Data set: bulk modulus, density and Debye temperature of crystals of space group Amm2 that contain oxygen

For each of 14 crystals of space group Amm2 that contain oxygen, the file records the bulk modulus, density and Debye temperature as calculated with MACE-MPA-0 using MACE 0.3.16.

| crystal | bulk modulus (GPa) | density (g/cm³) | elastic Debye temperature (K) |
|---|---|---|---|
| MgFeS2O8 | 64 | 3.14 | 494.8 |
| MgCdS2O8 | 61 | 3.65 | 406.6 |
| Be3CoO4 | 158 | 3.67 | 675.1 |
| SrSc4PbO8 | 129 | 5.46 | 487.1 |
| BaSrZr2O6 | 136 | 5.53 | 497.1 |
| MgZrHfO5 | 129 | 5.62 | 443.1 |
| SrCaRu2O6 | 151 | 5.87 | 490.9 |
| ZnCu5O6 | 95 | 5.91 | 360.7 |
| Hf2InTlO6 | 49 | 6.22 | 229.1 |
| Ba2Zr4SnPbO12 | 129 | 6.27 | 402.7 |
| Ba2TiPbO6 | 84 | 6.80 | 355.3 |
| Ba2ScTaO6 | 125 | 6.80 | 456.4 |
| MgHf4ZnO10 | 134 | 7.32 | 390.4 |
| IrWO5 | 159 | 7.91 | 367.1 |

Crystals with a higher Debye temperature generally have a lower density, although the pattern is not without exceptions. One counter-example is SrCaRu2O6, whose Debye temperature of 490.9 K is higher than the 406.6 K of MgCdS2O8. Even so, its density is higher, at 5.87 g/cm³ compared with 3.65 g/cm³. Not every crystal in this data set has necessarily been made. The calculations do not settle that question, and some entries are purely theoretical.